The table below lists the band gap, volume per atom and effective hole mass of 10 crystals of space group P-3m1, as calculated with r2SCAN in VASP 6.6.1. No calculation is needed for the mean atomic mass, since it follows from the formula alone.

```
crystal,band gap (eV),volume per atom (Å³),mean atomic mass (u),hole mass (mₑ)
BeAl2C2,1.4,9.848,17,0.498
Li2ZrN2,2.1,10.120,27,0.521
CaMg2Sb2,1.2,28.526,66,0.244
ZrPb2O6,0.4,12.137,67,2.111
KAgCl2,3.2,25.547,54,1.621
Ca2MgO3,4.6,12.306,25,0.935
CaMg2Se3,2.9,22.256,54,0.438
NaLiSe2,0.7,22.403,47,1.181
HfTi2Pb3O9,2.5,12.868,69,0.495
AlInCu2Se4,1.0,24.121,73,0.624
```

Within this set of crystals, the effective hole mass does not depend on the band gap in any evident manner. Of the crystals in the table, ZrPb2O6 has the largest effective hole mass, at 2.111 mₑ, and CaMg2Sb2 the smallest effective hole mass, at 0.244 mₑ.